The estimated Vickers hardness and elastic constant C44 of selected crystals of space group R3m that contain phosphorus, as calculated

For 11 crystals of space group R3m that contain phosphorus, we report the estimated Vickers hardness and elastic constant C44 as obtained from calculations with PET-MAD-S 1.6, run in UPET 0.3.1.

\begin{tabular}{lrr}
\hline
crystal & estimated Vickers hardness (GPa) & C44 (GPa) \\
\hline
In2AsP & 3.99 & 23.0 \\
Al3B2AsP4 & 9.53 & 57.9 \\
Al5As3P2 & 6.41 & 37.4 \\
In5SbAs3P & 3.66 & 21.6 \\
Al3In2As2P3 & 5.49 & 31.9 \\
Al5B2As5P2 & 7.90 & 47.9 \\
Al4P3N & 7.69 & 50.5 \\
Ga5As4P & 6.34 & 37.0 \\
Al2AsP & 6.54 & 38.3 \\
Ga2AsP & 6.73 & 39.1 \\
In4SbAs2P & 3.71 & 22.1 \\
\hline
\end{tabular}

Of all entries, Al3B2AsP4 has the highest elastic constant C44, at 57.9 GPa, while In5SbAs3P has the lowest elastic constant C44, at 21.6 GPa. In general, the elastic constant C44 follows the estimated Vickers hardness: where the estimated Vickers hardness is higher, the elastic constant C44 is usually higher too. Set against Al4P3N, Al5B2As5P2 breaks the pattern: with 7.90 GPa its estimated Vickers hardness is higher than the 7.69 GPa of Al4P3N, but with 47.9 GPa its elastic constant C44 is lower than the 50.5 GPa of Al4P3N.

The calculations say nothing about whether each of these crystals can be made, and a number of them exist only on paper.